# Formation energy and band gap of crystals of space group Cm

We calculated the formation energy and band gap of 8 crystals of space group Cm with PBE, using VASP. The results are shown in the table below.

| crystal | formation energy (eV/atom) | band gap (eV) |
|---|---|---|
| B2SbN3 | -0.37 | 0.651 |
| Zn2Al3GaO8 | -2.30 | 2.204 |
| ZnIn4GeN6 | 0.03 | 0.000 |
| In8SbN7 | 0.22 | 0.000 |
| Ge2Bi2Te4S | -0.12 | 0.261 |
| Ba3Ti2SnO9 | -2.82 | 2.513 |
| HfTaSi8C10 | -0.10 | 0.000 |
| CrMo7N8 | -0.43 | 0.000 |

Comparing any two crystals in the table, the one with the higher formation energy will usually have the smaller band gap. This is a general pattern rather than a rule without exceptions. Ge2Bi2Te4S does not follow this pattern. Its formation energy of -0.12 eV/atom is higher than the -0.43 eV/atom of CrMo7N8, yet its band gap, 0.261 eV, is larger than that of CrMo7N8 (0.000 eV).

The 4 crystals that contain nitrogen have a mean formation energy of -0.14 eV/atom, while the rest have a mean of -1.33 eV/atom. The formation energy spans a range from -2.82 eV/atom for Ba3Ti2SnO9 up to 0.22 eV/atom for In8SbN7. These are the lowest and highest values in the table. Calculations like these cannot show whether all of the crystals can be made, and some of them have so far existed only on paper.